Below are 10 crystals of space group P3m1 with their volume per atom and isotopically pure lattice thermal conductivity at 300 K. Each value was computed in the unnamed code at the r2SCAN level.

| crystal | volume per atom (Å³) | lattice thermal conductivity at 300 K, single isotopes (W/(m K)) |
|---|---|---|
| Cd3HgTe4 | 35.35 | 1.90 |
| AlIn3Sb4 | 33.70 | 11.44 |
| Al3Ga2InSb6 | 30.17 | 19.28 |
| AlGa3Sb4 | 28.99 | 32.59 |
| AlIn2SbP2 | 26.89 | 34.81 |
| AlGa2SbAs2 | 24.93 | 26.65 |
| AlGa2InAs4 | 24.16 | 21.69 |
| Si11Ge | 20.35 | 80.59 |
| Al3GaIn2N6 | 12.22 | 72.61 |
| Al5GaN6 | 10.57 | 146.04 |

Of all entries, Al5GaN6 shows the highest isotopically pure lattice thermal conductivity at 300 K, 146.04 W/(m K). At the other end is Cd3HgTe4, with 1.90 W/(m K). A larger volume per atom usually goes with a lower isotopically pure lattice thermal conductivity at 300 K in this table. Compare AlGa3Sb4 and AlGa2InAs4. AlGa3Sb4 has the larger volume per atom, 28.99 Å³ against 24.16 Å³. Its isotopically pure lattice thermal conductivity at 300 K, 32.59 W/(m K), is still higher than the 21.69 W/(m K) of AlGa2InAs4. Mean isotopically pure lattice thermal conductivity at 300 K: 24.95 W/(m K) for the 5 crystals that contain antimony, 64.57 W/(m K) for the others.